**Calculated values: density and volume per atom of crystals that contain oxygen**

The table below lists density and volume per atom for 12 crystals that contain oxygen, calculated with MACE-MPA-0 in MACE. Mean atomic mass is fixed by composition and is listed for reference, not as a result.

| crystal | density (g/cm³) | mean atomic mass (u) | volume per atom (Å³) |
|---|---|---|---|
| ScAlGa2O6 (R-3) | 4.847 | 31 | 10.531 |
| Li2WGeO6 (P4/m) | 5.772 | 37 | 10.540 |
| Nb2RuWO8 (P-1) | 7.552 | 50 | 10.970 |
| Sc2AlRuO6 (P4/mmm) | 4.741 | 31 | 10.996 |
| HfTi2SiO8 (C222) | 5.161 | 36 | 11.538 |
| Ti3SnO8 (C222) | 4.356 | 33 | 12.398 |
| YAgO3 (P6_3cm) | 5.708 | 49 | 14.242 |
| HfPbO3 (P4mm) | 9.877 | 87 | 14.582 |
| BaSnO3 (I4/mcm) | 6.892 | 61 | 14.651 |
| RbAlO2 (Pna2_1) | 3.677 | 36 | 16.310 |
| GeSnO4 (P2) | 4.299 | 43 | 16.436 |
| Ba2ZrO4 (I4/mmm) | 5.795 | 61 | 17.596 |

The density of HfPbO3 is the highest in the set (9.877 g/cm³), and that of RbAlO2 is the lowest (3.677 g/cm³). Mean atomic mass tends to follow density: the entries with a higher density mostly show a higher mean atomic mass.

ScAlGa2O6 and RbAlO2 do not fit the tendency. The density of ScAlGa2O6 is higher (4.847 g/cm³ against 3.677 g/cm³), while its mean atomic mass is lower (31 u against 36 u). RbAlO2 has the heavier atoms but is still less dense than ScAlGa2O6, because its atoms take up more room: 16.310 Å³ per atom against 10.531 Å³. Density is mean atomic mass over volume per atom, and the volume difference outweighs the mass difference.